## Calculated distance to the site's neighbours and change in volume per atom of point defects in crystals that contain germanium

The table below gives the distance to the site's neighbours and change in volume per atom of 12 point defects in crystals that contain germanium, all calculated with PET-OMAD-S in UPET 0.3.1.

```
crystal      crystal structure                                              defect  mean distance to neighbours (Å)  change in volume (%)
HfGe2                     Cmcm                                              25% Bi                           2.9635                 13.65
Si5Ge4Sn                   R3m                                            8.33% Sb                           2.5936                  1.81
SiGe7                       R3                          Sb-doped, cell of 32 atoms                           2.6657                  1.81
Ni4Si3Ge                    R3                                            6.25% Pd                           2.6622                  1.61
Si3GeSn2                  P3m1                                            12.5% Bi                           2.7438                  1.37
Ge                    P6_3/mmc  6.25% Al, +2.4% biaxial strain in the (0001) plane                           2.4828                  0.33
Ge3SnC4                     Pm                          Al-doped, cell of 32 atoms                           2.0099                  0.19
GeSn               zinc blende                                            12.5% In                           2.6067                 −0.16
Si5GeC4                     Cm                                               25% N                           1.9186                 −0.70
Si4Ge3Sn2C3               P3m1                          Ga-doped, cell of 36 atoms                           2.1044                 −1.67
CsGeBr3                    R3m                          Al-doped, cell of 35 atoms                           2.5305                 −2.79
HgGeSb2                    R3m                                            12.5% Si                           2.4871                 −5.76
```

- On the whole, crystals with a larger change in volume per atom also have a larger distance to the site's neighbours, though not without exceptions.
- There are exceptions, such as Al-doped Ge3SnC4 compared with Al-doped CsGeBr3. The change in volume per atom is larger for Al-doped Ge3SnC4, at 0.19 % rather than −2.79 %, and yet the distance to the site's neighbours is smaller, at 2.0099 Å rather than 2.5305 Å.
- Likewise, Si5GeC4 with 25% N has a change in volume per atom of −0.70 % and HgGeSb2 with 12.5% Si one of −5.76 %, so the change in volume per atom of Si5GeC4 with 25% N is larger. Even so, the distance to the site's neighbours of Si5GeC4 with 25% N (1.9186 Å) is smaller than that of HgGeSb2 with 12.5% Si (2.4871 Å).
- The distance to the site's neighbours ranges from 1.9186 Å for Si5GeC4 with 25% N up to 2.9635 Å for HfGe2 with 25% Bi.